## Crystals of two elements: net spin moment per atom and density of states near the Fermi level

The table lists 14 crystals of two elements with their net spin moment per atom and density of states near the Fermi level. Every value comes from my LDA calculations in GPAW 26.7.0. The structures themselves come from an earlier relaxation with PBEsol.

```
crystal             net moment per atom (μB)  DOS within 0.2 eV of the Fermi level (states/eV per atom)
Fe3Co (P4/mmm)                           2.2                                                      0.732
MnB (Pnma)                               0.8                                                      0.778
FeGe (P6/mmm)                            0.6                                                      0.839
CoSi (CsCl type)                         0.1                                                      0.980
Co3Ge2 (P-6m2)                           0.3                                                      1.054
HfCr (WC type)                           1.0                                                      1.109
CrGe (P2_13)                             0.2                                                      1.111
Fe2N (P-3m1)                             1.0                                                      1.142
MnFe3 (P2/m)                             1.7                                                      1.155
CoAg (P2/m)                              0.8                                                      1.168
CoAg (Cmmm)                              0.8                                                      1.268
Co3Ir (P-6m2)                            1.1                                                      1.344
CoNi3 (Cu3Au type)                       0.9                                                      1.513
TiCu (CsCl type)                         0.2                                                      1.590
```

There is no pattern I can make out linking density of states near the Fermi level to net spin moment per atom for these crystals. If I take only the 4 crystals that contain iron, the net spin moment per atom averages 1.4 μB. The others average 0.6 μB.

The net spin moment per atom ranges from 0.1 μB for CoSi up to 2.2 μB for Fe3Co. MnFe3 and CoAg (P2/m) have nearly the same density of states near the Fermi level (1.155 states/eV per atom and 1.168 states/eV per atom), but their net spin moments per atom differ clearly: 1.7 μB and 0.8 μB.